**Minimum direct gaps for a set of crystals that contain lead**

The table lists the minimum direct gaps of 9 crystals that contain lead, calculated with HSE06 in VASP 6.6.1. Before these calculations, the structures were relaxed with PBEsol. Unlike the other columns, the mean atomic mass is fixed by the chemical formula.

| crystal | structure | minimum direct gap (eV) | mean atomic mass (u) |
|---|---|---|---|
| PbF2 | Pnma | 5.87 | 81.7 |
| SrZrTiPbO6 | P4mm | 3.82 | 53.0 |
| PbZrO3 | P4mm | 3.72 | 69.3 |
| Ti2SnPb3O9 | P4mm | 3.40 | 65.3 |
| TiSnPb2S6 | Amm2 | 2.27 | 77.3 |
| CsKPb2I6 | P4/mmm | 1.86 | 134.8 |
| CdPb2Te2S | P-3m1 | 1.18 | 135.7 |
| Pb5Se2S3 | R-3m | 0.71 | 129.0 |
| MgPb7S8 | P2/m | 0.69 | 108.2 |

A larger minimum direct gap generally goes with a lower mean atomic mass. Compare PbF2 with Ti2SnPb3O9: the minimum direct gap is 5.87 eV and 3.40 eV, so PbF2 has the larger minimum direct gap. The mean atomic mass of PbF2 (81.7 u) is nevertheless higher than that of Ti2SnPb3O9 (65.3 u).